## Calculated minimum optical phonon frequency, mean nearest-neighbour distance, band gap and formation energy of crystals that contain germanium

Using the unnamed code at the rVV10 level, we obtain the minimum optical phonon frequency, mean nearest-neighbour distance, band gap and formation energy of 8 crystals that contain germanium, listed in the table.

```
crystal	structure	min. optical phonon at Γ (cm⁻¹)	mean nearest-neighbour distance (Å)	band gap (eV)	formation energy (eV/atom)
GePbI2Br2	P2/m	-40.58	2.99	1.758	-0.9241
GeSnBr4	P4/nmm	-67.05	2.80	1.370	-0.7949
CdGeSe3	R3m	-32.53	2.74	0.000	-0.1878
AlGeTe3	P-31m	52.40	2.65	0.655	-0.2065
In2Ge2S5	P-3m1	32.45	2.58	0.000	-0.5192
GeSb2S4	R-3m	12.03	2.58	0.000	-0.1244
GePbTeC	R3m	48.09	2.25	0.000	0.6971
Sc2Ge2O5	P-3m1	-149.93	2.22	1.061	-2.3356
```

The band gap and the formation energy tend to run in opposite directions: where the band gap is larger, the formation energy is usually lower. A case that does not fit is the comparison of GePbI2Br2 (band gap 1.758 eV, formation energy -0.9241 eV/atom) with Sc2Ge2O5 (band gap 1.061 eV, formation energy -2.3356 eV/atom), where the larger band gap is accompanied by a higher formation energy.

A negative value in the frequency column marks an imaginary mode. Where such a mode appears, the structure does not remain stable in this form.